### Values of defect formation energy and outward shift of the neighbours for bismuth vacancies

With PET-OMAD-S in UPET, the defect formation energy and outward shift of the neighbours were calculated for 9 bismuth vacancies, and the table collects the results.

\begin{tabular}{lrrrr}
\hline
crystal & crystal structure & defect & defect formation energy (eV) & mean outward shift of neighbours (Å) \\
\hline
In2Bi & P6\_3/mmc & Bi vacancy, cell of 35 atoms & 0.707 & -0.048 \\
GaInBiAs & Pmm2 & Bi vacancy, +2.4\% biaxial strain in the (100) plane, cell of 31 atoms & 0.908 & 0.074 \\
Bi4P2Te5Se & P3m1 & Bi vacancy (site 2 of 4), cell of 35 atoms & 0.957 & -0.008 \\
La2BiO2 & I4/mmm & Bi vacancy, cell of 24 atoms & 1.020 & -0.018 \\
ScBiTe2Se & – & Bi vacancy, sheet, cell of 19 atoms & 1.443 & 0.008 \\
AgBiSe2 & R-3m & Bi vacancy, cell of 27 atoms & 1.577 & 0.215 \\
Rb2Mg2BiSb & P4mm & Bi vacancy, cell of 23 atoms & 2.585 & -0.090 \\
Nb6BiSb & Pm-3 & Bi vacancy, cell of 31 atoms & 3.430 & -0.073 \\
Bi2SeO2 & I4/mmm & Bi vacancy, cell of 24 atoms & 4.604 & 0.152 \\
\hline
\end{tabular}

The outward shift of the neighbours does not follow the defect formation energy in any clear way here.